### Band gap and electron affinity for films that contain sulfur

The values in the table are not measured but calculated: band gap and electron affinity for 7 films that contain sulfur, obtained with PBEsol in SIESTA. These calculations start from structures that had already been relaxed with LDA.

```
crystal       crystal structure    film  band gap (eV)  electron affinity (eV)
Au4S3O3(100)                 C2  17.1 Å          0.213                     5.6
Ge5Te4S(010)                 Cm   6.1 Å          0.449                     4.3
ZrSnS4(110)                Imma   7.6 Å          0.892                     5.1
Pb2SeS(010)                C2/m   4.2 Å          1.624                     3.1
Zn3SeS2(100)               Imm2   5.7 Å          2.277                     3.6
MgS(10-10)               P6_3mc  10.3 Å          2.600                     3.3
MgZn2S3(010)                 Cc  11.5 Å          2.971                     3.0
```

Looking down the electron affinity column, the largest value belongs to Au4S3O3(100) (5.6 eV) and the smallest to MgZn2S3(010) (3.0 eV). Crystals with a larger band gap mostly have a smaller electron affinity. Not every pair follows this. Although ZrSnS4(110) has a larger band gap than Ge5Te4S(010) (0.892 eV against 0.449 eV), its electron affinity is larger (5.1 eV against 4.3 eV).